The table below lists the Fermi velocities of 12 crystals that contain nitrogen, calculated with PBE in VASP 6.6.1. Before these calculations, the structures had been relaxed with a different method, PBEsol. The mean atomic mass column needs no calculation of the crystal. The formula fixes it.

```
crystal	structure	mean atomic mass (u)	mean Fermi velocity (×10⁵ m/s)
HfMoCN	P3m1	75.1	3.6
HfN	zinc blende	96.2	7.5
TaNbN2	P-6m2	75.5	4.5
Mo2N	R-3m	68.6	4.1
NaTiNCl	R3m	30.1	1.6
NbVN	P3m1	52.6	4.5
ZrN	NiAs type	52.6	4.7
Co2NF	C2/m	37.7	1.9
VN	WC type	32.5	2.5
HfNbCN	P-6m2	74.4	6.0
NaTiBrN	R3m	41.2	1.7
HfMoN2	P-6m2	75.6	2.8
```

The Fermi velocity ranges from 1.6 ×10⁵ m/s for NaTiNCl up to 7.5 ×10⁵ m/s for HfN. There is a clear tendency in the table. Crystals whose Fermi velocity is higher usually have a mean atomic mass that is higher. One pair that goes against it is ZrN (Fermi velocity 4.7 ×10⁵ m/s, mean atomic mass 52.6 u) and HfMoN2 (Fermi velocity 2.8 ×10⁵ m/s, mean atomic mass 75.6 u). ZrN has the higher Fermi velocity, yet its mean atomic mass is lower. Take one more pair, NbVN and HfMoCN. The Fermi velocity is 4.5 ×10⁵ m/s for NbVN and 3.6 ×10⁵ m/s for HfMoCN, so NbVN has the higher Fermi velocity. Still, the mean atomic mass of NbVN (52.6 u) is lower than that of HfMoCN (75.1 u). Take the 4 crystals that contain hafnium. Their mean Fermi velocity is 5.0 ×10⁵ m/s, against 3.2 ×10⁵ m/s for the others.

Whether all of these crystals can be made is beyond what such calculations show, and some are only known on paper.